Calculated band gaps for crystals that contain tellurium

Listed here are 10 crystals that contain tellurium with their band gaps. These are calculated values, obtained with TASK in GPAW 26.7.0, not measurements. The crystal structures were relaxed beforehand with PBEsol, a different method from the one used for the values here. The mean atomic mass is given from the formula of each crystal. No calculation of the structure enters it.

| crystal | structure | band gap (eV) | mean atomic mass (u) |
|---|---|---|---|
| Cd2TeSe | P3m1 | 1.5 | 108 |
| MgZnTe2 | R3m | 2.7 | 86 |
| Cd6TeSe3S2 | P31m | 2.3 | 92 |
| Mg3ZnTe4 | Cm | 3.1 | 81 |
| Zn2TeS | P-4m2 | 2.3 | 73 |
| Mg4TeSe3 | P-43m | 4.1 | 58 |
| Pb2TeSe | P3m1 | 1.8 | 155 |
| Mg2ZnHgTe4 | Cm | 1.9 | 103 |
| KLiZnTe2 | I-4m2 | 3.0 | 73 |
| GePb2Te3 | P3m1 | 0.9 | 145 |

Broadly, the mean atomic mass moves against the band gap: a larger band gap mostly goes with a lower mean atomic mass. One exception is MgZnTe2. Its band gap is larger than that of Zn2TeS (2.7 eV against 2.3 eV), yet its mean atomic mass is higher (86 u against 73 u).